## Band gap and mean nearest-neighbour distance of sheets that contain indium

The table holds calculated band gap and mean nearest-neighbour distance. It covers 8 sheets that contain indium. The calculations used r2SCAN in GPAW.

| crystal | band gap (eV) | mean nearest-neighbour distance (Å) |
|---|---|---|
| AlGa2In3Te2Se4 | 1.83 | 2.55 |
| AlGaInSe2S | 2.38 | 2.43 |
| GaIn5Te3Se3 | 1.86 | 2.64 |
| Al2GaIn3Te2Se4 | 1.95 | 2.53 |
| Al2InSe2S | 2.24 | 2.42 |
| BaIn2Te4 | 0.91 | 3.07 |
| ZnIn2Se4 | 0.00 | 2.54 |
| In2Te3 | 0.00 | 2.93 |

The mean nearest-neighbour distance ranges from 2.42 Å for Al2InSe2S to 3.07 Å for BaIn2Te4. The band gap and the mean nearest-neighbour distance tend to move in opposite directions. A larger band gap usually comes with a smaller mean nearest-neighbour distance. Not every pair fits. For GaIn5Te3Se3 the band gap is 1.86 eV and the mean nearest-neighbour distance is 2.64 Å. For ZnIn2Se4 they are 0.00 eV and 2.54 Å. The mean nearest-neighbour distance of GaIn5Te3Se3 is larger, although its band gap is larger.